For 13 crystals of three elements, the band gaps were calculated with vdW-DF-cx using VASP and are given below. These calculations start from structures relaxed with r2SCAN. The column of mean atomic mass is derived from the formula alone.

| crystal | structure | mean atomic mass (u) | band gap (eV) |
|---|---|---|---|
| LiZr2S4 | C2/m | 45.4 | 0.000 |
| TiGe3O8 | Pmmm | 32.8 | 1.322 |
| TaReSi | Ima2 | 131.7 | 0.000 |
| GePb3C2 | Cm | 119.7 | 0.000 |
| InPb4Te5 | I4/mmm | 158.2 | 0.000 |
| Cd2TeSe | I-42d | 107.8 | 0.450 |
| Ge2Bi2S5 | Cm | 80.4 | 0.576 |
| YAlN2 | C2/m | 36.0 | 0.525 |
| CdZnS2 | I-42d | 60.5 | 1.408 |
| LiBC | P6_3/mmc | 9.9 | 0.852 |
| SrZrO3 | I4/mcm | 45.4 | 3.680 |
| SrPtGe3 | I4mm | 100.1 | 0.000 |
| Zr3W3C5 | Cm | 80.5 | 0.000 |

Crystals with a larger band gap tend to have a lower mean atomic mass. Cd2TeSe departs from this trend: its band gap of 0.450 eV exceeds the 0.000 eV of LiZr2S4, yet its mean atomic mass of 107.8 u is higher than the 45.4 u of LiZr2S4.